**How crystals of space group P1 compare: shear modulus, longitudinal speed of sound, volume per atom and bulk modulus**

MACE 0.3.16 was used to compute the shear modulus, longitudinal speed of sound, volume per atom and bulk modulus of 10 crystals of space group P1 with MACE-MPA-0. The table collects the results.

```
crystal	shear modulus (GPa)	longitudinal speed of sound (km/s)	volume per atom (Å³)	bulk modulus (GPa)
HfSi2GeO8	102.64	7.6	10.223	203.9
Al3Pd2Pt2Ge	53.85	4.6	14.821	149.5
ScInSiGeO7	54.55	6.9	12.676	138.8
CdSiGeSnO7	53.26	6.3	12.894	134.4
Al5Ga3C2O8	54.23	7.2	13.108	107.6
Al2Ga4As3P3	38.73	5.7	22.245	80.8
GaIn5As4N2	26.48	4.2	23.113	67.6
Al2In2SbAs2P	26.51	4.6	26.924	60.5
BPS3O	28.81	5.7	17.549	40.6
MgGeSbAs	9.24	3.5	28.792	39.4
```

At the top for shear modulus stands HfSi2GeO8, with 102.64 GPa. At the bottom stands MgGeSbAs, with 9.24 GPa. Sort the crystals by shear modulus, and the volume per atom mostly falls as you go. Al3Pd2Pt2Ge and CdSiGeSnO7 go against the trend. The shear modulus is 53.85 GPa for Al3Pd2Pt2Ge and 53.26 GPa for CdSiGeSnO7. But the volume per atom is 14.821 Å³ for Al3Pd2Pt2Ge and 12.894 Å³ for CdSiGeSnO7, so it is larger for Al3Pd2Pt2Ge. Group the crystals by whether they contain silicon. The 3 that do have a mean shear modulus of 70.15 GPa. The others have 33.98 GPa.